Calculated volume per atom, band gap and density are given here for 8 crystals that contain sulfur. The method is LDA, and the program is CP2K.

| crystal | volume per atom (Å³) | band gap (eV) | density (g/cm³) |
|---|---|---|---|
| Na3AsS4 (I-43m) | 20.3 | 1.1 | 2.788 |
| TiS2 (P6_3/mmc) | 17.6 | 0.0 | 3.519 |
| Ga4TeSeS2 (Pm) | 24.6 | 1.2 | 4.641 |
| GaAg2BS4 (I-4) | 17.8 | 1.5 | 4.937 |
| Mo2TeS3 (P3m1) | 18.6 | 0.2 | 6.170 |
| CdHg2S3 (Imm2) | 24.6 | 0.0 | 6.847 |
| Hg4Te2SeS (P-42m) | 30.0 | 0.0 | 8.075 |
| Hg3Se2S (P3m1) | 27.0 | 0.0 | 8.115 |

At 30.0 Å³, Hg4Te2SeS has the largest volume per atom in the table. At the other end stands TiS2, with 17.6 Å³. A larger volume per atom mostly goes with a higher density. This is a tendency, not a strict rule. Compare Na3AsS4 with GaAg2BS4. The volume per atom of Na3AsS4 is larger: 20.3 Å³ against 17.8 Å³. The density of Na3AsS4 is lower: 2.788 g/cm³ against 4.937 g/cm³. To obtain density in g/cm³, divide the mean atomic mass in u by the volume per atom in Å³. Then multiply by 1.6605.

Measured volumes are usually a little larger than those from LDA. Densities from LDA are thus slightly high.